# How films with (001) faces that contain aluminium compare in mean nearest-neighbour distance, surface energy and work function

For 7 films with (001) faces that contain aluminium, we calculated the mean nearest-neighbour distance, surface energy and work function. The calculations used LDA and were carried out in CP2K.

\begin{tabular}{lrrrrr}
\hline
crystal & crystal structure & film & mean nearest-neighbour distance (Å) & surface energy (J/m²) & work function (eV) \\
\hline
GaAlP2(001) & Pmmn & 21.6 Å & 2.476 & 0.768 & 5.1 \\
Al2GaAs3(001) & Immm & 22.4 Å & 2.563 & 0.939 & 4.7 \\
Al(001) & fcc & 6.1 Å & 2.806 & 1.134 & 4.4 \\
TiAl4(001) & C2/m & 10.2 Å & 2.666 & 1.429 & 3.8 \\
Al4Ni3(001) & C2/m & 13.6 Å & 2.354 & 1.792 & 4.5 \\
TiAl2(001) & I4\_1/amd & 17.9 Å & 2.678 & 1.856 & 4.4 \\
AlMoB(001) & Cmcm & 6.2 Å & 2.132 & 3.240 & 4.7 \\
\hline
\end{tabular}

The mean nearest-neighbour distance is largest for Al(001) (2.806 Å) and smallest for AlMoB(001) (2.132 Å). Look down the table, and a pattern appears. A larger work function generally goes with a smaller mean nearest-neighbour distance. GaAlP2(001) and AlMoB(001) go against this tendency. GaAlP2(001) has the larger work function, 5.1 eV against 4.7 eV. Yet its mean nearest-neighbour distance is larger, 2.476 Å against 2.132 Å.